Crystals of three elements compared by effective electron mass, band gap and effective hole mass

For 9 crystals of three elements we calculated the effective electron mass, band gap and effective hole mass with vdW-DF, running SIESTA 5.4.2, and the results are summarised below. The crystal structures had been relaxed beforehand with PBEsol.

| crystal | electron mass (mₑ) | band gap (eV) | hole mass (mₑ) |
|---|---|---|---|
| Li4I3Br (Pm-3m) | 0.52 | 4.52 | 0.9 |
| Zn4CdO5 (Cm) | 0.14 | 0.73 | 0.4 |
| ScInN2 (P3m1) | 0.22 | 0.72 | 1.0 |
| HfSnS4 (Imma) | 0.27 | 0.40 | 0.4 |
| LuYO3 (P2/m) | 0.60 | 4.33 | 0.9 |
| MgSiO3 (C2/m) | 0.45 | 4.79 | 2.8 |
| Na3LiS4 (P-6m2) | 0.49 | 1.34 | 0.9 |
| Mg4ZnO5 (R-3m) | 0.39 | 3.79 | 1.2 |
| Si3SnO8 (P2/m) | 0.47 | 3.01 | 1.4 |

Crystals with a larger effective electron mass tend to have a larger band gap as well. The tendency does not hold for HfSnS4 against Zn4CdO5: the effective electron mass is larger for HfSnS4 (0.27 mₑ against 0.14 mₑ), whereas its band gap is smaller (0.40 eV against 0.73 eV). At the top end, LuYO3 reaches an effective electron mass of 0.60 mₑ, and at the bottom end Zn4CdO5 has 0.14 mₑ.